This table reports calculated work function and density of states near the Fermi level for 15 films that contain silicon. All values come from r2SCAN calculations performed in the unnamed code. Structural relaxation was carried out beforehand with a different method, PBE.

```
crystal,crystal structure,film,work function (eV),DOS within 0.2 eV of the Fermi level (states/eV per atom)
CoNiSi2(110),–,"9 Å, Co at the surface",4.947,0.527
WMoSi2Ge2(100),Cmmm,7.0 Å,4.337,0.606
Ti2AlSi(010),–,"7 Å, Al at the surface",4.296,0.808
Co6MoSi6(10-11),P6/mmm,11.0 Å,5.027,0.661
Pd4Pt2Si2Ge(110),Amm2,5.2 Å,4.711,0.413
Co2NiSi6(10-10),P-3m1,13.2 Å,4.963,0.351
TaNi4Si2Ge(010),–,"12 Å, Ta at the surface",4.466,0.530
LaIrSi3(100),I4mm,6.4 Å,4.001,0.337
PdPtSiGe(010),Pmc2_1,12.3 Å,4.734,0.441
Ni2RuSi6(001),Immm,5.8 Å,5.089,0.481
TiCo3Ir3Si3Ge2(100),–,"14 Å, Ti at the surface",3.923,0.448
NbW2MoSi8(100),–,"9 Å, Nb at the surface",4.000,0.422
CoCuSi4(11-20),R-3m,5.8 Å,5.033,0.450
Ni3W2Si(10-10),P6_3/mmc,4.1 Å,4.531,1.221
CoPtSi4(11-20),R-3m,7.8 Å,5.120,0.390
```

Ni3W2Si(10-10) shows the highest density of states near the Fermi level in the set, 1.221 states/eV per atom, while the lowest density of states near the Fermi level, 0.337 states/eV per atom, is found for LaIrSi3(100). Taken across the table, density of states near the Fermi level and work function vary without any evident pattern between them. The 3 crystals that contain tungsten have a mean density of states near the Fermi level of 0.750 states/eV per atom, compared with 0.486 states/eV per atom for the remaining ones. TiCo3Ir3Si3Ge2(100) and CoCuSi4(11-20) have nearly the same density of states near the Fermi level (0.448 states/eV per atom and 0.450 states/eV per atom), yet their work function values differ clearly, at 3.923 eV against 5.033 eV.